Results for crystals that contain oxygen: net spin moments per atom

We calculated net spin moments per atom for 12 crystals that contain oxygen. The runs used PBE in GPAW 26.7.0. Results are in the table. Geometry relaxation was done with a different method, PBEsol, before these calculations. Note on the mass column: it is taken from the formula and was not calculated.

```
crystal    structure  net moment per atom (μB)  mean atomic mass (u)
Fe2CoO4       spinel                     0.714                 33.52
Fe2CuO4       spinel                     0.428                 34.18
Fe2O3           R-3c                     0.400                 31.94
Cs2NiO2       I4/mmm                     0.400                 71.30
CaV4O8          R-3m                     0.374                 28.60
TaVO4         Cmc2_1                     0.333                 49.31
NbV3O8          Cmmm                     0.333                 31.14
Ca2TiMnO6     P4/mmm                     0.300                 27.90
TiVO4         Pmc2_1                     0.166                 27.13
Li2CoNiO4      I-4m2                     0.100                 24.44
TiAl2GaO6         R3                     0.100                 26.75
MnO2        P4_2/mnm                     0.000                 28.98
```

In most cases, a higher mean atomic mass goes with a larger net spin moment per atom. An exception: TaVO4 has a higher mean atomic mass than Fe2O3 (49.31 u, 31.94 u), but a smaller net spin moment per atom (0.333 μB, 0.400 μB). Compare CaV4O8 and MnO2. Mean atomic mass: 28.60 u and 28.98 u, almost equal. Net spin moment per atom: 0.374 μB and 0.000 μB, clearly apart.